The table below lists the ionisation energy and minimum direct gap of 7 films that contain indium. I calculated all values with HSE03 in VASP. All calculations start from structures relaxed with another method, PBE.

| crystal | crystal structure | film | ionisation energy (eV) | minimum direct gap (eV) |
|---|---|---|---|---|
| In2AsP(11-20) | P3m1 | 8.6 Å | 5.526 | 1.704 |
| GaInAs2(11-20) | P3m1 | 8.4 Å | 5.403 | 1.591 |
| In3AsP2(100) | I-4m2 | 8.5 Å | 5.381 | 1.528 |
| InP(10-10) | wurtzite | 10.9 Å | 5.434 | 1.505 |
| In3Sb2As(100) | I-4m2 | 4.6 Å | 5.106 | 1.309 |
| InSb(110) | zinc blende | 9.4 Å | 4.847 | 1.127 |
| GaIn2SbAs2(010) | Imm2 | 13.1 Å | 4.828 | 0.879 |

Of all entries, In2AsP(11-20) has the highest ionisation energy, at 5.526 eV, and GaIn2SbAs2(010) the lowest, at 4.828 eV. Crystals with a higher ionisation energy mostly have a larger minimum direct gap as well. Not every pair fits. The minimum direct gap of InP(10-10) is smaller than that of GaInAs2(11-20) (1.505 eV against 1.591 eV), although the ionisation energy of InP(10-10) is higher (5.434 eV against 5.403 eV). The 3 crystals that contain antimony have a mean ionisation energy of 4.927 eV. For the others the mean is 5.436 eV.